Calculated values (HSE06, the unnamed code) of the band gaps are tabulated for 19 crystals of space group C2. Prior to these calculations, all structures had been relaxed with PBE. The column of mean atomic mass was obtained from the formula alone.

| crystal | band gap (eV) | mean atomic mass (u) |
|---|---|---|
| Hg4GeSnSe8 | 1.1 | 116 |
| CsVAs2Te7 | 0.6 | 112 |
| SrAg4PbO4 | 2.9 | 79 |
| Hf3GeO8 | 6.0 | 61 |
| MgZn3Cd2O6 | 2.0 | 45 |
| Ge2SnO6 | 4.3 | 40 |
| YSc4InN6 | 1.8 | 39 |
| Mg2Zn3CdO6 | 2.7 | 38 |
| Y2Sc3AlN6 | 1.5 | 35 |
| LuScSi2O7 | 6.6 | 35 |
| YSc4GaN6 | 1.6 | 35 |
| HfSi4Ge2SnO16 | 5.6 | 34 |
| LaScSi2O7 | 6.5 | 32 |
| Si2GeSnO8 | 5.2 | 31 |
| Ti3GeO8 | 5.1 | 29 |
| YScSi2O7 | 6.6 | 27 |
| LaB3O6 | 6.8 | 27 |
| InB3O6 | 5.0 | 24 |
| ScAlSi2O7 | 6.5 | 22 |

Crystals with a larger band gap mostly have a lower mean atomic mass. Against the tendency, the mean atomic mass of LuScSi2O7 is higher than that of InB3O6 (35 u against 24 u), although LuScSi2O7 has the larger band gap (6.6 eV against 5.0 eV). Averaged over the 14 crystals that contain oxygen, the band gap is 5.1 eV. Over the remaining crystals it is 1.3 eV.